## Calculated lattice parameter a and shear modulus of crystals with the rock-salt structure

The lattice parameter a and shear modulus in this table belong to 14 crystals with the rock-salt structure and result from calculations with PET-OMat-S in UPET.

```
crystal	a (Å)	shear modulus (GPa)
PbTe	6.573	18
PbSe	6.217	22
LuN	4.754	135
ZrSi	5.400	42
ZnO	4.341	57
GeTe	6.001	29
ScBi	6.040	26
SnTe	6.405	21
BeO	3.662	109
MnS	4.973	51
TiAs	5.194	50
GaP	5.162	26
AlAs	5.309	39
TaP	5.057	73
```

Of all entries, LuN shows the highest shear modulus (135 GPa) and PbTe the lowest (18 GPa). Sort the table by lattice parameter a, and the shear modulus mostly decreases along it. ZrSi and GaP go against the tendency. The lattice parameter a of ZrSi is larger (5.400 Å, compared with 5.162 Å), and still its shear modulus is higher: 42 GPa compared with 26 GPa. Only one element changes in GeTe 29 GPa, SnTe 21 GPa, PbTe 18 GPa, moving down its group, and each step lowers the shear modulus. If you average the shear modulus over the 3 crystals that contain tellurium, you get 23 GPa. For the remaining crystals you get 57 GPa.